The table below gives the mean nearest-neighbour distance and maximum atomic spin moment of 16 crystals of three elements, which I calculated with PBEsol in GPAW.

| crystal | structure | mean nearest-neighbour distance (Å) | max. spin moment of an atom (μB) |
|---|---|---|---|
| MnCdTe2 | Cm | 2.6972 | 4.0 |
| Fe2PdPt | Cmmm | 2.6567 | 2.8 |
| MnCdTe2 | P3m1 | 2.7203 | 4.2 |
| Mn2TeO | R-3m | 2.3629 | 3.7 |
| CrHg2Ge2 | Imm2 | 2.6454 | 3.4 |
| LaCrGe2 | Cmcm | 2.6627 | 2.7 |
| Fe2CoNi | I4/mmm | 2.4741 | 2.5 |
| CeAu2Si2 | I4/mmm | 2.5894 | 0.5 |
| ZnFe5O8 | F-43m | 1.9213 | 3.3 |
| Ni2PdPt | I-4m2 | 2.6022 | 0.8 |
| MnFeO3 | R3c | 1.9217 | 3.7 |
| FePd2Ir | Heusler | 2.6380 | 3.0 |
| Co2TeO | P3m1 | 2.0131 | 2.1 |
| Cr3Si4As2 | C222 | 2.4835 | 0.9 |
| Co2Cu2Ag | C2/m | 2.5023 | 1.6 |
| Fe6RuGe | P4/mmm | 2.4716 | 2.4 |

MnCdTe2 (P3m1) has the largest maximum atomic spin moment in the table, at 4.2 μB, and CeAu2Si2 the smallest, at 0.5 μB. For these crystals, mean nearest-neighbour distance and maximum atomic spin moment appear unrelated. Taking only the 4 crystals that contain manganese, the mean maximum atomic spin moment is 3.9 μB, compared with 2.2 μB for all other entries.